Calculated band gaps of crystals that contain bismuth

SIESTA 5.4.2 calculations with LDA gave the band gaps of the 14 crystals that contain bismuth in the table. All crystal structures had been relaxed with rev-vdW-DF2 before these calculations. Unlike the other columns, the mean atomic mass is fixed by the formula alone.

```
crystal      structure  band gap (eV)  mean atomic mass (u)
CoIrBi2O6         P4mm           0.00                 76.51
GaBi2SbTe6          Cm           0.00                137.50
GaGeBiTe4          R3m           0.00                123.10
MnBi2P2I2         R-3m           0.00                112.66
GeBiSb3Te7        P3m1           0.17                128.34
Ge2Bi2Te5          R3m           0.21                133.47
SnBiSbTe4          R3m           0.23                137.12
Ge2BiSb3Te8         Cm           0.26                124.31
GeBi2Sb2Te7       P3m1           0.27                135.61
Ge2Bi3SbTe8         Cm           0.30                136.77
GeBiSbSe4          R3m           0.31                102.75
GeBi2Te4           R3m           0.33                143.00
GeBi2Te4          R-3m           0.52                143.00
TaPb2BiO6         Pmm2           1.24                 90.03
```

No consistent trend links mean atomic mass and band gap in these data.